## Band gaps for a set of crystals of two elements

GPAW was used to compute the band gaps of 13 crystals of two elements with r2SCAN. The table collects the results. The atom positions and cell shapes come from an earlier relaxation with PBE+D3(BJ). Unlike the other values, the mean atomic mass is fixed by the formula alone.

```
crystal	structure	mean atomic mass (u)	band gap (eV)
Bi4Te3	C2/m	174.10	0.0
WSe2	R3m	113.93	1.0
ZrSe2	CdI2 type	83.06	0.3
WS2	R3m	82.65	1.0
GaSe	zinc blende	74.35	0.0
WO2	rutile	71.95	0.0
SnS2	CdI2 type	60.94	1.5
NbS2	P6_3mc	52.34	0.0
GaS	R3m	50.89	1.8
GaS	R-3m	50.89	1.9
ZrO2	CdI2 type	41.07	4.4
VCl2	CdI2 type	40.61	2.2
SiS2	Ibam	30.74	3.0
```

In most cases, the crystal with the higher mean atomic mass has the smaller band gap. Not every crystal fits. WSe2 has a higher mean atomic mass than WO2, 113.93 u against 71.95 u. Yet its band gap is larger, 1.0 eV against 0.0 eV. Compare ZrO2 and VCl2. Their mean atomic mass barely differs: 41.07 u against 40.61 u. Their band gap does: 4.4 eV against 2.2 eV.